Calculations with PET-OMat-S in UPET provided the mean nearest-neighbour distance, lattice thermal conductivity at 300 K and bulk modulus of the 10 crystals of space group P-43m in the table. Values of the mean atomic mass were obtained from the formula, not from the calculations.

```
crystal	mean nearest-neighbour distance (Å)	lattice thermal conductivity at 300 K (W/(m K))	bulk modulus (GPa)	mean atomic mass (u)
B4PN3	1.67	126	281	14.5
Si3C5	1.74	200	228	18.0
B4P3N	1.80	113	177	18.8
Mg3ZnO4	2.00	37	117	25.3
NaLi7Se4	2.62	3	32	32.3
Zn4SeS3	2.38	17	66	54.6
Mg3ZnSe4	2.54	13	47	56.8
AlIn3P4	2.47	33	65	61.9
Cd4SeS3	2.59	11	50	78.1
Cd4TeSe3	2.72	5	41	101.8
```

Crystals with a higher bulk modulus tend to have a smaller mean nearest-neighbour distance, although not without exception. An exception is Cd4SeS3: its bulk modulus is higher than that of Mg3ZnSe4 (50 GPa against 47 GPa), yet its mean nearest-neighbour distance is larger (2.59 Å against 2.54 Å). Of the crystals in the table, B4PN3 has the highest bulk modulus (281 GPa) and NaLi7Se4 the lowest bulk modulus (32 GPa).